This table holds the density, formation energy, band gap and volume per atom that I calculated for 14 crystals that contain oxygen. The calculations were done with PBEsol in SIESTA 5.4.2.

| crystal | density (g/cm³) | formation energy (eV/atom) | band gap (eV) | volume per atom (Å³) |
|---|---|---|---|---|
| Sr2ZrHfO6 (P4/mmm) | 6.46 | -3.5273 | 3.34 | 13.908 |
| BaSrZr2O6 (Amm2) | 5.80 | -3.5088 | 3.12 | 14.403 |
| Ba2ScTaO6 (Fm-3m) | 7.19 | -3.4634 | 3.00 | 13.780 |
| ZrNbO4 (P-4m2) | 6.41 | -3.0293 | 0.00 | 10.720 |
| Al3GaO6 (Cm) | 4.17 | -2.8514 | 3.64 | 9.825 |
| TaNbO5 (Cmmm) | 4.46 | -2.7039 | 1.14 | 18.814 |
| Ti4MnFeO8 (F-43m) | 4.75 | -2.6584 | 0.00 | 10.737 |
| LuMgNO (P4/mmm) | 8.05 | -2.4042 | 0.69 | 11.831 |
| BaSb2O6 (P-31m) | 5.53 | -1.9576 | 2.69 | 15.906 |
| BaPbO3 (cubic perovskite) | 8.08 | -1.8590 | 0.00 | 16.131 |
| WSnO5 (Amm2) | 6.35 | -1.8557 | 0.00 | 14.291 |
| TaPb2BiO6 (I4/m) | 9.97 | -1.8268 | 1.41 | 14.992 |
| ZnCdSn2O4 (P4/mmm) | 7.13 | -1.0207 | 0.00 | 13.943 |
| GeSnCO (P3m1) | 5.82 | 0.1174 | 0.00 | 15.656 |

I find the highest density for TaPb2BiO6 (9.97 g/cm³) and the lowest for Al3GaO6 (4.17 g/cm³). Within this set, the formation energy does not follow the density in any recognizable manner.